## Table of maximum gap near the Fermi level and change in volume per atom for point defects in crystals that contain magnesium

The following values of maximum gap near the Fermi level and change in volume per atom for 14 point defects in crystals that contain magnesium are calculated, not measured. The calculations used PBEsol as implemented in VASP.

| crystal | crystal structure | defect | max. gap near the Fermi level (eV) | change in volume (%) |
|---|---|---|---|---|
| KNaMg2F6 | P4/mmm | Cs-doped, cell of 40 atoms | 6.52 | 2.01 |
| MgZn2CdO4 | Pm | 25% In | 0.50 | 4.82 |
| Mg3Zn5O8 | Pm | F-doped, cell of 32 atoms | 1.39 | 2.03 |
| Mg2Zn3O5 | Cm | 11.1% Al | 1.58 | 0.04 |
| Mg2AsBr | R3m | 14.3% S | 0.22 | -0.51 |
| Lu2MgS4 | spinel | Sb-doped, cell of 28 atoms | 1.00 | 2.00 |
| MgCdTe2 | P3m1 | Sb-doped, +1.6% biaxial strain in the (0001) plane, cell of 36 atoms | 1.07 | 0.03 |
| MgZn2CdS4 | P3m1 | 6.25% P | 1.15 | -0.08 |
| Mg3ZnSe4 | R-3m | 25% Br | 0.95 | 6.85 |
| MgSe | zinc blende | 3.7% I | 2.48 | 1.04 |
| MgSiN2 | I-42d | Ga-doped, cell of 40 atoms | 3.25 | -0.40 |
| Mg2OsH6 | Fm-3m | Sr-doped, cell of 36 atoms | 3.03 | 6.16 |
| MgTe | wurtzite | 4.17% Be | 2.39 | -1.68 |
| Mg3Al2O6 | R3m | 5.56% N | 2.19 | 0.81 |

Knowing the maximum gap near the Fermi level of a crystal in this set gives little indication of its change in volume per atom. Of the crystals listed, Mg3ZnSe4 with 25% Br has the largest change in volume per atom (6.85 %) and MgTe with 4.17% Be the smallest (-1.68 %).